Using PBEsol in the unnamed code, we calculated the change in volume per atom and density of states near the Fermi level of 13 niobium-doped crystals, which the table below summarizes.

| crystal | crystal structure | defect | change in volume (%) | DOS within 0.4 eV of the Fermi level (states/eV per atom) |
|---|---|---|---|---|
| Co3Rh | Cu3Au type | Nb-doped, cell of 32 atoms | 0.25 | 1.345 |
| Ti6Ga2C | P4/mmm | Nb-doped, cell of 36 atoms | 0.13 | 0.988 |
| Pd | fcc | Nb-doped, cell of 27 atoms | 0.46 | 1.391 |
| Hf2Ti3CN4 | R-3m | Nb-doped, cell of 40 atoms | 0.58 | 0.350 |
| HfSi2 | Cmcm | Nb-doped, cell of 30 atoms | -0.79 | 0.296 |
| TiIr3 | Cu3Au type | Nb-doped, cell of 32 atoms | 0.50 | 0.681 |
| Ti4O5 | I4/m | Nb-doped, cell of 36 atoms | 0.87 | 0.463 |
| HfZn2 | cubic Laves | Nb-doped, cell of 24 atoms | -1.06 | 0.905 |
| Ti2SnC | P6_3/mmc | Nb-doped, +1.6% biaxial strain in the (0001) plane, cell of 32 atoms | 0.17 | 0.513 |
| Ti2CuAg | P4mm | Nb-doped, cell of 32 atoms | 0.39 | 0.614 |
| VPt3 | Cu3Au type | Nb-doped, cell of 32 atoms | 0.92 | 0.984 |
| TiAl2 | Cmmm | Nb-doped, cell of 36 atoms | 0.15 | 0.471 |
| IrO2 | P4_2/mnm | Nb-doped, cell of 24 atoms | 1.75 | 0.413 |

Across these crystals, the change in volume per atom does not follow the density of states near the Fermi level in any clear way. Of the crystals in the table, Nb-doped Pd has the highest density of states near the Fermi level (1.391 states/eV per atom) and Nb-doped HfSi2 the lowest density of states near the Fermi level (0.296 states/eV per atom).